Computed formation energy, density and mean nearest-neighbour distance for a set of crystals that contain hafnium

Calculations with MACE-MPA-0+D3(BJ) in MACE provide the formation energy, density and mean nearest-neighbour distance of 11 crystals that contain hafnium, which are set out in the table below. The column of mean atomic masses stands apart from the rest, as these values follow from the formula rather than from the calculations.

| crystal | formation energy (eV/atom) | mean atomic mass (u) | density (g/cm³) | mean nearest-neighbour distance (Å) |
|---|---|---|---|---|
| HfO2 (P4_2/mnm) | −3.76 | 70.16 | 9.266 | 2.0893 |
| ZrHf2TiO8 (Pmmm) | −3.54 | 52.01 | 7.072 | 2.0417 |
| BaSrHfTiO6 (P4_2/mmc) | −3.47 | 54.73 | 6.799 | 2.1700 |
| HfSiO4 (I4_1/amd) | −3.45 | 45.10 | 6.903 | 1.7139 |
| BaHfAl2O6 (I-42m) | −3.13 | 46.58 | 7.109 | 2.0277 |
| HfGeO4 (I4_1/a) | −2.87 | 52.52 | 8.393 | 1.8464 |
| Ba3HfSn2O9 (P-3m1) | −2.86 | 64.79 | 7.452 | 2.2486 |
| HfPbO3 (Amm2) | −2.79 | 86.74 | 10.024 | 2.1162 |
| HfSO (P2_13) | −2.79 | 75.52 | 8.402 | 2.2384 |
| ZrHfN2O (Cm) | −2.27 | 62.75 | 8.704 | 2.1172 |
| MgScHfIn5O12 (C2) | −2.25 | 50.69 | 5.659 | 2.0423 |

In most cases, a crystal whose mean atomic mass is higher than that of another also has the larger mean nearest-neighbour distance of the two, though some pairs depart from this pattern. HfO2 runs against this tendency: its mean atomic mass of 70.16 u is higher than that of BaSrHfTiO6 (54.73 u), yet its mean nearest-neighbour distance, 2.0893 Å, is smaller than the 2.1700 Å found for BaSrHfTiO6.

Another case runs against the trend. Although the mean atomic mass of HfPbO3 is higher than that of Ba3HfSn2O9 (86.74 u versus 64.79 u), the mean nearest-neighbour distance of HfPbO3 is smaller, at 2.1162 Å compared with 2.2486 Å. Of all the crystals listed, Ba3HfSn2O9 shows the largest mean nearest-neighbour distance (2.2486 Å), while the smallest mean nearest-neighbour distance belongs to HfSiO4 (1.7139 Å).